This table collects the calculated lattice parameter a and density of 12 crystals of space group P4/mmm. Quantum ESPRESSO serves for all calculations, which use RPBE.

```json
[
  {"crystal": "TiSnPb2O6", "a (Å)": 4.0908, "density (g/cm³)": 8.277},
  {"crystal": "YScN2", "a (Å)": 3.3687, "density (g/cm³)": 4.988},
  {"crystal": "TiTaAl5Co", "a (Å)": 3.8203, "density (g/cm³)": 5.674},
  {"crystal": "Al2RhRu", "a (Å)": 4.2569, "density (g/cm³)": 7.808},
  {"crystal": "TiNbAl5Co", "a (Å)": 3.8132, "density (g/cm³)": 4.485},
  {"crystal": "TiAl5CoW", "a (Å)": 3.7752, "density (g/cm³)": 5.905},
  {"crystal": "TaNi2Ru", "a (Å)": 3.7330, "density (g/cm³)": 12.321},
  {"crystal": "ZrMoN2", "a (Å)": 3.1664, "density (g/cm³)": 7.931},
  {"crystal": "SnPbTeSe", "a (Å)": 4.5459, "density (g/cm³)": 6.698},
  {"crystal": "HfTiN2", "a (Å)": 3.1464, "density (g/cm³)": 9.629},
  {"crystal": "ScInN2", "a (Å)": 3.2696, "density (g/cm³)": 6.226},
  {"crystal": "Al2CuRh", "a (Å)": 4.2690, "density (g/cm³)": 6.660}
]
```

In this set, the lattice parameter a does not follow the density in any evident way.

With RPBE, volumes tend to exceed measured values slightly, which lowers the densities slightly.